Survey of point defects in crystals that contain yttrium with respect to density of states near the Fermi level and defect formation energy

The following table contains 8 point defects in crystals that contain yttrium. For each, the density of states near the Fermi level and defect formation energy were computed with PBEsol in VASP 6.6.1.

| crystal | crystal structure | defect | DOS within 0.4 eV of the Fermi level (states/eV per atom) | defect formation energy (eV) |
|---|---|---|---|---|
| NaYAsBr | P4/mmm | Br vacancy, cell of 31 atoms | 0.13 | 3.87 |
| YSc5N6 | P-3m1 | N vacancy (site 3 of 3), cell of 35 atoms | 0.14 | 3.22 |
| YNbBe2Si2 | P-3m1 | Si-on-Nb antisite, +2% biaxial strain in the (0001) plane, cell of 24 atoms | 0.32 | 3.17 |
| Y2CuAuSb4 | P-4m2 | Au-on-Sb antisite (site 3 of 3), cell of 32 atoms | 0.33 | 0.70 |
| Y2AlGaNi8 | Cmmm | C interstitial, cell of 37 atoms | 0.64 | 1.70 |
| LaYSi | I4/mmm | Si interstitial, cell of 31 atoms | 0.97 | -0.20 |
| YScFe4 | F-43m | Sc vacancy, cell of 23 atoms | 1.02 | 2.77 |
| YTiGe | P4/nmm | Y-on-Ti antisite, cell of 24 atoms | 1.07 | 0.87 |

As a rule, the crystals whose defect formation energy is higher are those whose density of states near the Fermi level is lower. The tendency is not without exceptions. Not every pair follows the trend, however. The Sc vacancy in YScFe4 has a higher defect formation energy than the Au-on-Sb antisite in Y2CuAuSb4, with 2.77 eV compared with 0.70 eV, but its density of states near the Fermi level of 1.02 states/eV per atom is higher than the 0.33 states/eV per atom of the Au-on-Sb antisite in Y2CuAuSb4.

The comparison of the Y-on-Ti antisite in YTiGe with the Si interstitial in LaYSi gives a further counterexample. Here the Y-on-Ti antisite in YTiGe has the higher defect formation energy (0.87 eV versus -0.20 eV), and its density of states near the Fermi level, at 1.07 states/eV per atom, is nevertheless higher than the value of 0.97 states/eV per atom for the Si interstitial in LaYSi. At the two ends of the range in density of states near the Fermi level are the Br vacancy in NaYAsBr, with 0.13 states/eV per atom, and the Y-on-Ti antisite in YTiGe, with 1.07 states/eV per atom. Only neutral defects are considered, and the energies refer to exchange of atoms with the pure elements.